This table covers 9 films that contain tellurium. Its columns give the surface energy and net spin moment per atom. The numbers come from PBE calculations run in the unnamed plane-wave code.

```
crystal          crystal structure    film  surface energy (J/m²)  net moment per atom (μB)
Fe2TeO6(001)              P4_2/mnm   9.0 Å                    0.9                      0.89
MnTe2(001)                   Fd-3m  10.9 Å                    0.3                      1.01
ErTlTeSe(11-20)                R3m   4.3 Å                    0.3                      0.73
Mn3CdTe4(10-10)              P-3m1   3.7 Å                    0.4                      1.55
CsVAs2Te7(100)                  C2  10.6 Å                    0.2                      0.09
MnNiTeSe(11-20)               P3m1   5.8 Å                    0.2                      0.63
CrAgTe2(11-20)                 R3m   6.2 Å                    0.3                      0.75
Cr2NiTe4(001)                 C2/m  11.9 Å                    0.8                      0.84
VTeO(100)                     Cmmm   6.4 Å                    0.1                      0.33
```

Let us start with the net spin moment per atom. Mn3CdTe4(10-10) has the largest net spin moment per atom in the table, at 1.55 μB. CsVAs2Te7(100) has the smallest, at 0.09 μB. There is a tendency in the table. Crystals with a higher surface energy generally show a larger net spin moment per atom. It holds for most crystals, but not necessarily for all. Be careful with this trend. For Fe2TeO6(001), the surface energy is 0.9 J/m² and the net spin moment per atom is 0.89 μB. For Mn3CdTe4(10-10), the surface energy is 0.4 J/m² and the net spin moment per atom is 1.55 μB. Here the higher surface energy comes with a net spin moment per atom that is smaller. Likewise, Cr2NiTe4(001) and MnTe2(001) do not fit the tendency. The surface energy of Cr2NiTe4(001), 0.8 J/m², is higher than the 0.3 J/m² of MnTe2(001). Even so, Cr2NiTe4(001) has the smaller net spin moment per atom. Its value is 0.84 μB, while MnTe2(001) has 1.01 μB. Let us compare averages. The 3 crystals that contain manganese have a mean net spin moment per atom of 1.06 μB. The rest have a mean net spin moment per atom of 0.60 μB.